Crystals of space group R3m: volume per atom, density and elastic constant C12

PBE calculations in the unnamed code give the volume per atom, density and elastic constant C12 of the 10 crystals of space group R3m listed here.

| crystal | volume per atom (Å³) | density (g/cm³) | C12 (GPa) |
|---|---|---|---|
| Ge4SeS7 | 20.7 | 3.98 | 28 |
| Al2Ga3As4P | 23.0 | 4.28 | 38 |
| GaAlP2 | 20.9 | 3.15 | 48 |
| V2MnCoSb2 | 16.4 | 7.75 | 115 |
| Bi5Sb3 | 35.2 | 8.32 | 25 |
| SrCaNCl | 21.3 | 3.45 | 33 |
| Al5AsP4 | 21.4 | 2.59 | 49 |
| MgBe3Te2S2 | 20.8 | 3.71 | 40 |
| ZnCdTe2 | 32.8 | 5.48 | 26 |
| Ti2GaNi2P | 14.6 | 5.95 | 98 |

The volume per atom mostly falls as the elastic constant C12 rises: a higher elastic constant C12 tends to mean a smaller volume per atom. Exceptions exist. For Al5AsP4, the elastic constant C12 is 49 GPa and the volume per atom 21.4 Å³, for Ge4SeS7 they are 28 GPa and 20.7 Å³, so the elastic constant C12 of Al5AsP4 is higher while its volume per atom is larger.